Band gap and maximum atomic spin moment for a set of crystals of space group C2

Calculations with r2SCAN+rVV10 in VASP 6.6.1 were carried out for 8 crystals of space group C2, and the resulting band gap and maximum atomic spin moment are tabulated below. The geometries were taken from an earlier relaxation carried out with PBEsol. Unlike the other columns, the mean atomic mass is obtained from the formula alone and was not calculated.

```
crystal    mean atomic mass (u)  band gap (eV)  max. spin moment of an atom (μB)
CsLiMn3O6                    36          1.453                             3.593
NaLiMn3O6                    26          0.643                             3.656
Na4IrRuO6                    40          0.373                             1.674
KLiMn3O6                     28          0.307                             3.671
RbLiMn3O6                    32          0.186                             3.680
V2MnCuTe7                   101          0.000                             3.752
V2MnCuS7                     40          0.000                             3.545
CoNiCu                       60          0.000                             1.962
```

The mean atomic mass and the band gap are seen to move in opposite directions in most cases, so that crystals with a higher mean atomic mass tend to show a smaller band gap. Exceptions do occur. For CsLiMn3O6, a mean atomic mass of 36 u is found together with a band gap of 1.453 eV, and for KLiMn3O6, a mean atomic mass of 28 u together with a band gap of 0.307 eV. Thus CsLiMn3O6 has the higher mean atomic mass, but its band gap is larger. Another case of this kind is found when Na4IrRuO6 is compared with RbLiMn3O6. The higher mean atomic mass belongs to Na4IrRuO6 (40 u versus 32 u), but a band gap of 0.373 eV is obtained for it, which is larger than the 0.186 eV of RbLiMn3O6. If the crystals that contain copper are taken separately, 3 in number, their mean band gap is found to be 0.000 eV, compared with 0.592 eV for the remainder. The series NaLiMn3O6 0.643 eV, KLiMn3O6 0.307 eV, RbLiMn3O6 0.186 eV, CsLiMn3O6 1.453 eV may be considered. A single element is replaced by the next one down its group each time, yet no steady trend in band gap is found.